Each row of the table is one of 13 crystals of space group Pmc2_1 that contain germanium, and the columns give the lattice parameter a and formation energy. These numbers were not measured but calculated, with r2SCAN in VASP.

\begin{tabular}{lrr}
\hline
crystal & a (Å) & formation energy (eV/atom) \\
\hline
Si3Ge & 3.867 & 0.022 \\
VWGe4 & 3.417 & -0.016 \\
TaVGe4 & 3.452 & -0.112 \\
CoPdGe2 & 3.449 & -0.273 \\
CoNiSiGe & 3.271 & -0.323 \\
GaIr2Ge & 3.051 & -0.358 \\
Ni2SiGe & 3.374 & -0.359 \\
NiPdSiGe & 3.412 & -0.401 \\
PdIrGe2 & 3.636 & -0.429 \\
PdPtGe2 & 3.650 & -0.460 \\
YTaSiGe & 3.843 & -0.495 \\
Ti2SiGe & 3.681 & -0.705 \\
HgGeH2O4 & 3.020 & -1.089 \\
\hline
\end{tabular}

Among these crystals, the formation energy is highest for Si3Ge, where it reaches 0.022 eV/atom. It is lowest for HgGeH2O4, at -1.089 eV/atom. The formation energy and the lattice parameter a show no clear connection in these results.